Results table: density, volume per atom and band gap of crystals that contain sulfur

The table below lists the density, volume per atom and band gap of 10 crystals that contain sulfur, calculated with r2SCAN+D4 in VASP.

\begin{tabular}{lrrr}
\hline
crystal & density (g/cm³) & volume per atom (Å³) & band gap (eV) \\
\hline
LaS (rock salt) & 5.631 & 25.21 & 0.0 \\
Cd6TeSe3S2 (P3m1) & 5.379 & 28.38 & 0.4 \\
GaSb3Te2Se2S2 (Cm) & 5.497 & 27.56 & 0.6 \\
Cd4Se3S (P-43m) & 5.374 & 27.75 & 1.1 \\
GaIn3S4 (P3m1) & 4.455 & 25.27 & 1.3 \\
Au5PS4Cl2 (Cm) & 7.497 & 22.42 & 1.6 \\
Al2SeS (P-6m2) & 2.928 & 23.40 & 1.7 \\
Ga2SeS (P6\_3mc) & 4.497 & 23.12 & 1.7 \\
Ag5PS4Cl2 (Amm2) & 5.051 & 21.08 & 1.9 \\
GaS (R-3m) & 3.883 & 21.77 & 2.1 \\
\hline
\end{tabular}

Of all entries, Cd6TeSe3S2 has the largest volume per atom at 28.38 Å³, while Ag5PS4Cl2 has the smallest at 21.08 Å³. By and large, volume per atom decreases as band gap increases across these crystals. One exception: Cd4Se3S has the larger band gap (1.1 eV against 0.0 eV for LaS), yet its volume per atom (27.75 Å³) is larger than that of LaS (25.21 Å³). The 5 crystals that contain selenium have a mean volume per atom of 26.04 Å³. The others average 23.15 Å³.